### A table of maximum shift of a host atom and outward shift of the neighbours for point defects in crystals that contain hafnium

This table lists the maximum shift of a host atom and outward shift of the neighbours of 16 point defects in crystals that contain hafnium. All values were calculated with SevenNet-0 in SevenNet.

```json
[
  {"crystal": "ZrHfTaS6", "crystal structure": "–", "defect": "S vacancy (next to 1 Hf and 2 Ta), sheet, cell of 26 atoms", "max. shift of a host atom (Å)": 0.531, "mean outward shift of neighbours (Å)": 0.415},
  {"crystal": "HfCo2Si2", "crystal structure": "I4/mmm", "defect": "Si vacancy, −1.5% biaxial strain in the (001) plane, cell of 24 atoms", "max. shift of a host atom (Å)": 0.186, "mean outward shift of neighbours (Å)": -0.151},
  {"crystal": "HfTaNbC3", "crystal structure": "P3m1", "defect": "Ta-on-Hf antisite, cell of 24 atoms", "max. shift of a host atom (Å)": 0.036, "mean outward shift of neighbours (Å)": -0.032},
  {"crystal": "Zr3Hf2N5", "crystal structure": "C2/m", "defect": "Zr vacancy (site 1 of 2), cell of 29 atoms", "max. shift of a host atom (Å)": 0.106, "mean outward shift of neighbours (Å)": 0.089},
  {"crystal": "HfTiGa4", "crystal structure": "I-4m2", "defect": "Ga-on-Ti antisite, cell of 24 atoms", "max. shift of a host atom (Å)": 0.215, "mean outward shift of neighbours (Å)": 0.022},
  {"crystal": "ZrHf3Nb2N6", "crystal structure": "P3m1", "defect": "Hf vacancy (site 1 of 3), cell of 35 atoms", "max. shift of a host atom (Å)": 0.183, "mean outward shift of neighbours (Å)": 0.143},
  {"crystal": "ZrHfAl4C5", "crystal structure": "R3m", "defect": "Al vacancy (site 2 of 4), cell of 32 atoms", "max. shift of a host atom (Å)": 0.215, "mean outward shift of neighbours (Å)": 0.141},
  {"crystal": "Hf3Ti2Ga3", "crystal structure": "P6_3/mcm", "defect": "Ga-on-Hf antisite, cell of 32 atoms", "max. shift of a host atom (Å)": 0.067, "mean outward shift of neighbours (Å)": 0.001},
  {"crystal": "HfTaSi", "crystal structure": "Pnma", "defect": "Si vacancy, cell of 23 atoms", "max. shift of a host atom (Å)": 0.237, "mean outward shift of neighbours (Å)": -0.054},
  {"crystal": "HfTi2", "crystal structure": "P-3m1", "defect": "Ti vacancy (next to 12 Ti), cell of 23 atoms", "max. shift of a host atom (Å)": 0.168, "mean outward shift of neighbours (Å)": -0.015},
  {"crystal": "HfCoNiSi2", "crystal structure": "C2/m", "defect": "Co-on-Hf antisite, cell of 30 atoms", "max. shift of a host atom (Å)": 0.067, "mean outward shift of neighbours (Å)": 0.002},
  {"crystal": "HfTiCo2Sb2", "crystal structure": "R3m", "defect": "Co-on-Hf antisite, cell of 24 atoms", "max. shift of a host atom (Å)": 0.120, "mean outward shift of neighbours (Å)": 0.035},
  {"crystal": "HfO2", "crystal structure": "P4_2/nmc", "defect": "O vacancy, −3% biaxial strain in the (001) plane, cell of 23 atoms", "max. shift of a host atom (Å)": 0.146, "mean outward shift of neighbours (Å)": -0.098},
  {"crystal": "Hf3SnO8", "crystal structure": "Immm", "defect": "O vacancy (site 1 of 3), cell of 23 atoms", "max. shift of a host atom (Å)": 0.765, "mean outward shift of neighbours (Å)": -0.026},
  {"crystal": "ZrHf4N5", "crystal structure": "R3m", "defect": "Hf vacancy (site 2 of 4), cell of 29 atoms", "max. shift of a host atom (Å)": 0.275, "mean outward shift of neighbours (Å)": 0.254},
  {"crystal": "ZrHfH4", "crystal structure": "Imma", "defect": "H vacancy (next to 6 H, 3 Hf and 1 Zr), cell of 23 atoms", "max. shift of a host atom (Å)": 0.033, "mean outward shift of neighbours (Å)": 0.011}
]
```

Start with the extremes. The S vacancy in ZrHfTaS6 has the largest outward shift of the neighbours in the table, at 0.415 Å. The Si vacancy in HfCo2Si2 has the smallest, at -0.151 Å. Look at the outward shift of the neighbours and maximum shift of a host atom columns side by side. No clear trend appears in this set. Compare two groups. Group one: the 6 crystals that contain zirconium, with a mean outward shift of the neighbours of 0.175 Å. Group two: the rest, with -0.032 Å.